Calculated maximum zone-centre phonon frequency without LO shift, minimum optical phonon frequency, minimum direct gap and volume per atom for crystals of three elements

The maximum zone-centre phonon frequency without LO shift, minimum optical phonon frequency, minimum direct gap and volume per atom given here for 13 crystals of three elements were obtained by calculation, using vdW-DF2 as implemented in SIESTA 5.4.2.

| crystal | structure | max. phonon at Γ, no LO shift (cm⁻¹) | min. optical phonon at Γ (cm⁻¹) | minimum direct gap (eV) | volume per atom (Å³) |
|---|---|---|---|---|---|
| B2PN | P-6m2 | 1295 | −270.08 | 0.76 | 13.95 |
| K5NaS3 | P-62m | 297 | −63.88 | 1.11 | 33.31 |
| SrWS4 | I4_1/a | 453 | 34.58 | 1.15 | 28.23 |
| TiPbCl6 | R3 | 298 | 35.47 | 1.88 | 27.94 |
| AlInO3 | R3m | 602 | 170.95 | 1.88 | 11.90 |
| ZnSnO2 | P4mm | 472 | 150.46 | 2.01 | 18.29 |
| Ca2NCl | R-3m | 423 | 122.02 | 2.51 | 20.08 |
| Ti2GeO6 | C2 | 887 | 94.70 | 3.41 | 17.16 |
| ScAlO3 | R3m | 632 | 193.72 | 4.17 | 11.10 |
| Li4BrCl3 | Cmmm | 405 | 81.62 | 5.35 | 18.87 |
| CaClF | P4/nmm | 332 | 130.28 | 5.74 | 18.38 |
| SrClF | P4/nmm | 305 | 102.32 | 5.84 | 21.27 |
| BaClF | P4/nmm | 283 | 80.20 | 5.88 | 24.98 |

As a general tendency, the maximum zone-centre phonon frequency without LO shift is lower where the volume per atom is larger. SrWS4 and CaClF go against this tendency. The volume per atom of SrWS4 (28.23 Å³) is larger than that of CaClF (18.38 Å³), yet its maximum zone-centre phonon frequency without LO shift (453 cm⁻¹) is higher than the maximum zone-centre phonon frequency without LO shift of CaClF (332 cm⁻¹). B2PN and ScAlO3 also go against the tendency. Of the two, B2PN has the larger volume per atom (13.95 Å³ versus 11.10 Å³), and still its maximum zone-centre phonon frequency without LO shift is higher, with 1295 cm⁻¹ for B2PN against 632 cm⁻¹ for ScAlO3. The series CaClF 18.38 Å³, SrClF 21.27 Å³, BaClF 24.98 Å³ replaces one element by the next heavier member of its group each time. The volume per atom increases at each step. The volume per atom ranges from 11.10 Å³ for ScAlO3 to 33.31 Å³ for K5NaS3. Averaged over the 4 crystals that contain oxygen, the volume per atom is 14.61 Å³. For the remaining crystals the mean is 23.00 Å³.

Some entries in the phonon frequency column are negative. These stand for imaginary frequencies, and they show that the structure, as given, is not stable.